Unnamed-code calculations with r2SCAN supplied the outward shift of the neighbours, defect formation energy and maximum gap near the Fermi level of the 13 zirconium vacancies tabulated below.

```
crystal      crystal structure                                                      defect  mean outward shift of neighbours (Å)  defect formation energy (eV)  max. gap near the Fermi level (eV)
ZrTi3O8                   Pmm2                                Zr vacancy, cell of 47 atoms                                   0.4                         14.52                                2.35
ZrHf3O8                  P-42m                                Zr vacancy, cell of 47 atoms                                   0.3                         14.73                                4.18
Zr3GeO8                  I-42m                  Zr vacancy (8-fold site), cell of 47 atoms                                   0.1                         18.33                                3.52
Zr3Hf3N4O6                  Cm                  Zr vacancy (site 3 of 3), cell of 31 atoms                                   0.1                         13.54                                1.70
Y2Zr2O7                  Fd-3m                                Zr vacancy, cell of 43 atoms                                   0.1                         16.79                                2.15
Ba3Zr2O7                I4/mmm                                Zr vacancy, cell of 23 atoms                                   0.1                         16.89                                2.58
Ba4Zr3SnO12             P4/mmm                  Zr vacancy (site 1 of 2), cell of 39 atoms                                   0.1                         17.79                                2.62
ScZrAgS4                  Imma                                Zr vacancy, cell of 27 atoms                                   0.1                          9.55                                0.88
Sr2ZrTiO6                 I4/m                                Zr vacancy, cell of 39 atoms                                   0.0                         16.61                                2.21
ScZrAgSe4                 Imma                                Zr vacancy, cell of 27 atoms                                   0.0                          7.66                                0.50
Zr2Sn2SeS7                  Cm         Zr vacancy (next to 5 S and 1 Se), cell of 23 atoms                                  -0.2                          6.44                                0.97
BaZrS3                    Pnma                                Zr vacancy, cell of 39 atoms                                  -0.3                          7.70                                1.19
ZrSeS                        –  Zr vacancy (next to 2 S and 4 Se), sheet, cell of 35 atoms                                  -0.3                          7.14                                1.16
```

Crystals with a larger maximum gap near the Fermi level tend to have a higher defect formation energy as well. Against the trend, the Zr vacancy in ZrHf3O8 combines a larger maximum gap near the Fermi level than the Zr vacancy in Ba3Zr2O7 (4.18 eV versus 2.58 eV) with a lower defect formation energy (14.73 eV versus 16.89 eV).

Among the 8 crystals that contain oxygen, the defect formation energy averages 16.15 eV. The remaining crystals average 7.70 eV. The defect formation energy ranges from 6.44 eV for the Zr vacancy in Zr2Sn2SeS7 to 18.33 eV for the Zr vacancy in Zr3GeO8.